Mean nearest-neighbour distance, surface energy and density of states near the Fermi level for a set of films with (001) faces

All entries are calculated values: the mean nearest-neighbour distance, surface energy and density of states near the Fermi level of 15 films with (001) faces, computed with PBE using SIESTA.

```
crystal,crystal structure,film,mean nearest-neighbour distance (Å),surface energy (J/m²),DOS within 0.2 eV of the Fermi level (states/eV per atom)
TiB(001),Pnma,6.8 Å,2.022,3.3,0.81
Ni4W(001),I4/m,3.6 Å,2.411,3.0,1.28
TiSi(001),Pnma,7.5 Å,2.468,2.5,1.05
TiSi2(001),Cmcm,7.1 Å,2.481,1.7,0.46
CoCu2(001),I4/mmm,5.5 Å,2.494,1.9,0.88
VNi2(001),Immm,3.8 Å,2.532,3.0,2.12
Cu(001),fcc,8.9 Å,2.540,1.8,0.27
Cu2Ru(001),I4/mmm,11.6 Å,2.558,2.0,0.95
CaSi(001),Cmcm,7.7 Å,2.761,0.9,0.49
Au2Pd(001),I4/mmm,17.8 Å,2.801,1.3,0.37
Hf2Cu(001),I4/mmm,11.2 Å,2.810,2.8,1.72
InAuSn(001),C2/m,11.6 Å,2.882,0.4,0.46
BaSi(001),Cmcm,10.4 Å,2.916,0.6,0.67
Mg2Zn(001),C2/c,12.5 Å,2.924,0.7,0.33
Na(001),Pm-3n,14.1 Å,3.389,0.3,0.44
```

Density of states near the Fermi level and surface energy are positively correlated in this set: crystals whose density of states near the Fermi level is higher mostly have a higher surface energy. The trend does not hold for BaSi(001) and Cu(001). Although the density of states near the Fermi level of BaSi(001), 0.67 states/eV per atom, is higher than that of Cu(001), 0.27 states/eV per atom, the surface energy of BaSi(001) (0.6 J/m²) is lower than that of Cu(001) (1.8 J/m²).

A further deviation concerns TiSi(001). Its density of states near the Fermi level is higher than that of TiB(001) (1.05 states/eV per atom against 0.81 states/eV per atom), but its surface energy is nevertheless lower, at 2.5 J/m² compared with 3.3 J/m² for TiB(001). The density of states near the Fermi level ranges from 0.27 states/eV per atom for Cu(001) to 2.12 states/eV per atom for VNi2(001).